### Calculated minimum direct gap and mean nearest-neighbour distance for single layers

Below are minimum direct gap and mean nearest-neighbour distance of 10 single layers. All values were calculated with PBE+D3 using Quantum ESPRESSO.

\begin{tabular}{lrr}
\hline
crystal & minimum direct gap (eV) & mean nearest-neighbour distance (Å) \\
\hline
SrPbPI & 1.13 & 2.9998 \\
SrPbPBr & 1.36 & 2.9142 \\
SrPbPCl & 1.49 & 2.8395 \\
In2SeS & 1.71 & 2.6031 \\
SnS2 & 1.81 & 2.5913 \\
Ga2SeS & 2.23 & 2.4159 \\
CdSnO2 & 2.37 & 2.2263 \\
CdGeCl6 & 2.56 & 2.3781 \\
Al2SeS & 2.70 & 2.3921 \\
CdCl2 & 3.93 & 2.6640 \\
\hline
\end{tabular}

SrPbPI has the largest mean nearest-neighbour distance in the table, 2.9998 Å, and CdSnO2 the smallest, 2.2263 Å. As a rule, the entries with larger mean nearest-neighbour distances show smaller minimum direct gaps. The trend breaks for CdCl2 and Ga2SeS. Although the mean nearest-neighbour distance of CdCl2 is larger, at 2.6640 Å against 2.4159 Å, its minimum direct gap of 3.93 eV is larger than the 2.23 eV of Ga2SeS.